Calculations with PBE in VASP were carried out for 10 crystals that contain boron. The table gives the resulting density and volume per atom. The column for mean atomic mass is computed from the formula of each crystal and is independent of the method used.

```
crystal  structure  mean atomic mass (u)  density (g/cm³)  volume per atom (Å³)
GaBO6        Fm-3m                  22.1            3.263                 11.23
TiB2        rutile                  23.2            3.127                 12.30
Zr7B         Fm-3m                  81.2            6.430                 20.96
B2Se        P6_3mc                  33.5            3.806                 14.63
SrRhB3        Cmmm                  44.6            5.185                 14.28
ZrB2      P4_2/nnm                  37.6            3.509                 17.80
ZrB3        I4/mmm                  30.9            4.931                 10.41
BaB2        P6/mmm                  53.0            5.636                 15.61
Ru3B2        Pm-3m                  65.0            8.623                 12.51
Ca3B      P6_3/mmc                  32.8            1.602                 33.95
```

As a rule, the crystals whose mean atomic mass is higher are also those whose density is higher. The tendency is not without exceptions. Not every pair follows the trend, however. ZrB2 has a higher mean atomic mass than ZrB3, with 37.6 u compared with 30.9 u, but its density of 3.509 g/cm³ is lower than the 4.931 g/cm³ of ZrB3. The atoms of ZrB2 occupy more room than those of ZrB3 (17.80 Å³ against 10.41 Å³ per atom). This accounts for the lower density of ZrB2, even though its atoms are heavier.